# Point defects in crystals that contain zirconium: maximum gap near the Fermi level and change in volume per atom

In this section we compare 13 point defects in crystals that contain zirconium. With r2SCAN+D3(BJ)-ATM in the unnamed code, we calculate their maximum gap near the Fermi level and change in volume per atom, which the table lists.

```
crystal     crystal structure                      defect  max. gap near the Fermi level (eV)  change in volume (%)
ZrSiO4               I4_1/amd   B-doped, cell of 48 atoms                                4.73                 −1.21
ZrHf2S6                 P-3m1  Cl-doped, cell of 36 atoms                                1.17                 −0.15
ZrGeO4                 P4/nbm  In-doped, cell of 24 atoms                                4.07                  4.19
ZrTiS4                  P-3m1  Bi-doped, cell of 24 atoms                                0.64                  4.00
Ba2ZrSnO6               Fm-3m  Al-doped, cell of 40 atoms                                4.73                 −1.73
BaZrO3       cubic perovskite  Br-doped, cell of 40 atoms                                3.55                  3.26
BaSrZr2O6               I-42m  Ta-doped, cell of 40 atoms                                3.93                 −0.70
ZrSeS                    C2/m                     8.33% N                                1.07                 −1.50
ZrGeTe4                Cmc2_1  Sb-doped, cell of 36 atoms                                0.39                 −0.71
ZrO2                   P2_1/c                      25% Lu                                3.93                  2.99
Zr3Hf3N4O6                 Cm   C-doped, cell of 32 atoms                                1.95                  0.64
ZrTiSe2S2                P3m1  Br-doped, cell of 24 atoms                                0.32                  1.66
Zr3Se4S2                   R3  Br-doped, cell of 36 atoms                                0.89                  0.45
```

The change in volume per atom is almost the same for Ta-doped BaSrZr2O6 (−0.70 %) and Sb-doped ZrGeTe4 (−0.71 %). Their maximum gaps near the Fermi level, 3.93 eV and 0.39 eV, are clearly different. The maximum gap near the Fermi level does not follow the change in volume per atom in any clear way here. For the maximum gap near the Fermi level, we find a mean of 3.84 eV among the 7 crystals that contain oxygen and a mean of 0.75 eV among the others.